# Calculated band gaps for crystals of space group P3m1 that contain sulfur

This table holds calculated band gaps for 6 crystals of space group P3m1 that contain sulfur. The calculations used PBEsol and were run in Elk 10.4.9. For the structures, I used the result of a relaxation with r2SCAN done before these runs. Unlike the other columns, the mean atomic mass follows from the formula alone and needs no calculation.

<table>
<tr><th>crystal</th><th>mean atomic mass (u)</th><th>band gap (eV)</th></tr>
<tr><td>Hg4SeS3</td><td>122</td><td>0.00</td></tr>
<tr><td>NaCu4Se2S2</td><td>55</td><td>0.00</td></tr>
<tr><td>Cd4SeS3</td><td>78</td><td>0.68</td></tr>
<tr><td>MgZnHgS3</td><td>64</td><td>0.78</td></tr>
<tr><td>AgGaS2</td><td>60</td><td>0.78</td></tr>
<tr><td>ZnBeHgS3</td><td>62</td><td>0.84</td></tr>
</table>

Averaged over the 3 crystals that contain selenium, the band gap is 0.23 eV. For the rest it is 0.80 eV. The band gap does not follow the mean atomic mass in any clear way here.

The PBEsol band gaps given here are likely smaller than measured ones, which is the usual pattern.